## Calculated density, formation energy and volume per atom of crystals that contain titanium

You'll find 11 crystals that contain titanium listed below together with their density, formation energy and volume per atom, each calculated with r2SCAN using VASP 6.6.1.

| crystal | density (g/cm³) | formation energy (eV/atom) | volume per atom (Å³) |
|---|---|---|---|
| TiCuPtW (P4mm) | 13.7 | -0.174 | 14.831 |
| TiSiO4 (Pmc2_1) | 2.1 | -3.122 | 18.092 |
| Ti2NbN3 (Immm) | 6.4 | -1.713 | 9.944 |
| ZrTi3Si4 (Pmc2_1) | 4.6 | -0.822 | 15.530 |
| TiSb2 (I4/mcm) | 7.4 | -0.421 | 21.702 |
| KZrTiBiO6 (Cm) | 4.7 | -2.686 | 16.964 |
| Ti7NiSi8 (Pm) | 4.4 | -0.658 | 14.438 |
| HfTi3 (P6_3/mmc) | 7.2 | 0.016 | 18.560 |
| Ti3MoN2 (Imm2) | 5.9 | -1.194 | 12.472 |
| Ti5V3Si8 (Cmmm) | 4.6 | -0.432 | 13.820 |
| HfTiV2Mo8 (Pmm2) | 9.1 | 0.141 | 16.743 |

As far as this table goes, knowing the formation energy of a crystal tells you little about its volume per atom. The volume per atom is largest for TiSb2, at 21.702 Å³, and smallest for Ti2NbN3, at 9.944 Å³.

The calculations don't establish that all of these crystals can be made. Some are purely hypothetical.